### Crystals of space group P-3m1 that contain oxygen and their density and volume per atom

The density and volume per atom of 10 crystals of space group P-3m1 that contain oxygen were computed with PBE in VASP 6.6.1. The table collects the results. The mean atomic mass is not a calculated result. It follows from the formula.

| crystal | density (g/cm³) | volume per atom (Å³) | mean atomic mass (u) |
|---|---|---|---|
| Ti4Al2CO | 4.19 | 13.554 | 34.2 |
| Ti2AlGa3O9 | 4.29 | 12.272 | 31.7 |
| Mg3TeO2 | 4.37 | 14.719 | 38.8 |
| Zr4Al2CO | 5.50 | 16.854 | 55.9 |
| LuScTi2O6 | 5.67 | 12.063 | 41.2 |
| Ba2MnCrO6 | 5.71 | 13.887 | 47.8 |
| LaAl2BiO6 | 6.12 | 13.497 | 49.8 |
| Al2SnPbO6 | 6.31 | 12.528 | 47.6 |
| Ba3CdSb2O9 | 6.69 | 15.100 | 60.8 |
| Hf4Al2CO | 10.23 | 16.155 | 99.5 |

The volume per atom and the mean atomic mass tend to rise together. Compare Mg3TeO2 and LaAl2BiO6. The volume per atom is 14.719 Å³ for Mg3TeO2 and 13.497 Å³ for LaAl2BiO6. The mean atomic mass of Mg3TeO2, 38.8 u, is nevertheless lower than that of LaAl2BiO6, 49.8 u. For the 3 crystals that contain carbon, the mean volume per atom is 15.521 Å³, against 13.438 Å³ for the rest. Compared with measurement, PBE usually gives slightly larger volumes. As a result, the densities come out slightly too low.